# Crystals of 5 elements: mean nearest-neighbour distance and shear modulus

For 12 crystals of 5 elements we calculated mean nearest-neighbour distance and shear modulus with PBEsol, using VASP 6.6.1, and collected the results in the table.

| crystal | mean nearest-neighbour distance (Å) | shear modulus (GPa) |
|---|---|---|
| SrLaTiAlO6 (F-43m) | 2.06 | 121.0 |
| BaSrHfTiO6 (F-43m) | 2.15 | 108.6 |
| ScNbSiGeO8 (I-4m2) | 1.75 | 93.6 |
| MgCdGeSnO6 (R3) | 1.97 | 87.1 |
| BaNaSrClO6 (F-43m) | 1.97 | 55.1 |
| MgZnSi2Sb2As2 (C2) | 2.48 | 27.9 |
| Ga4Ag2As2SeS3 (C2) | 2.38 | 26.2 |
| AlGaIn2Sb3As (Amm2) | 2.63 | 25.3 |
| ZnCd2HgSe3S (Pm) | 2.49 | 17.3 |
| GaAgHg2Se3S (Cm) | 2.44 | 16.6 |
| ScAlCuAgS4 (I-4) | 2.32 | 13.5 |
| Cs2AgBiI5Br (I4mm) | 3.13 | 8.7 |

In most pairs, the crystal with the higher shear modulus has the smaller mean nearest-neighbour distance. Compare MgZnSi2Sb2As2 with ScAlCuAgS4. With 27.9 GPa, MgZnSi2Sb2As2 has a higher shear modulus than ScAlCuAgS4 (13.5 GPa), and still its mean nearest-neighbour distance of 2.48 Å is larger than that of ScAlCuAgS4, which is 2.32 Å. No crystal here exceeds the mean nearest-neighbour distance of Cs2AgBiI5Br, which is 3.13 Å, and none falls below that of ScNbSiGeO8, which is 1.75 Å.